Computed work function and density of states near the Fermi level for a set of films with (100) faces

In the table, 9 films with (100) faces are listed together with their work function and density of states near the Fermi level, obtained from vdW-DF-cx calculations performed in SIESTA. The geometries were taken from an earlier relaxation with PBE.

| crystal | crystal structure | film | work function (eV) | DOS within 0.2 eV of the Fermi level (states/eV per atom) |
|---|---|---|---|---|
| Co2NiSi6(100) | Immm | 7.6 Å | 4.930 | 0.54 |
| TiSi(100) | Pnma | 9.8 Å | 2.753 | 0.58 |
| NiPd(100) | Pmmn | 5.4 Å | 4.532 | 1.97 |
| CrO2(100) | P4_2/mnm | 8.9 Å | 6.009 | 0.38 |
| Pd4S(100) | P-42_1c | 5.2 Å | 5.164 | 1.08 |
| Al4CuIr(100) | I422 | 9.1 Å | 4.141 | 0.38 |
| CoAuSi2(100) | Pmn2_1 | 7.0 Å | 4.704 | 0.57 |
| TaNbTeC(100) | Imm2 | 9.6 Å | 4.169 | 0.50 |
| LaIr2Si2(100) | I4/mmm | 8.3 Å | 3.915 | 0.43 |

For the crystals listed here, the density of states near the Fermi level and the work function appear to be unrelated. For TiSi(100) and CoAuSi2(100), the densities of states near the Fermi level agree closely (0.58 states/eV per atom and 0.57 states/eV per atom), while the work function is 2.753 eV for the first and 4.704 eV for the second.